## Crystals that contain indium: calculated effective hole mass and mean nearest-neighbour distance

For this exercise we took 10 crystals that contain indium and calculated their effective hole mass and mean nearest-neighbour distance with PBEsol, using SIESTA. The results are in the table. The mean atomic mass in the table was not a result of the calculations. It followed directly from the chemical formula.

```
crystal	structure	hole mass (mₑ)	mean nearest-neighbour distance (Å)	mean atomic mass (u)
Al2InSbAs2	Imm2	0.1	2.55	73.4
Ga4InN5	R3m	0.4	1.97	46.4
Sc3InO6	Cm	2.6	2.04	34.6
GaInSe2	Pmn2_1	0.4	2.55	85.6
ScAl2InO6	P-3m1	1.5	1.93	31.0
Y2GaInN4	I-4m2	0.8	2.19	52.3
AlGaInP3	Pmm2	0.2	2.41	50.7
NbInC2	P6_3mc	0.6	2.06	57.9
InAlN2	R-3m	0.7	2.15	42.5
AlInO3	P6_3/mmc	1.4	1.95	38.0
```

Of all the crystals, Sc3InO6 had the largest effective hole mass (2.6 mₑ), while Al2InSbAs2 had the smallest (0.1 mₑ). As a rule, a higher mean atomic mass went along with a smaller effective hole mass in this table. The rule was a tendency, and it had exceptions. Not all crystals followed this. Compared with Ga4InN5, Y2GaInN4 had a higher mean atomic mass, 52.3 u against 46.4 u, and still a larger effective hole mass, 0.8 mₑ against 0.4 mₑ. The tendency did not hold for NbInC2 and AlGaInP3 either. Although NbInC2 had a higher mean atomic mass (57.9 u, compared with 50.7 u for AlGaInP3), its effective hole mass (0.6 mₑ) was larger than that of AlGaInP3 (0.2 mₑ). We split the table into two groups. The 3 crystals that contain oxygen had a mean effective hole mass of 1.8 mₑ, and the rest had a mean of 0.5 mₑ.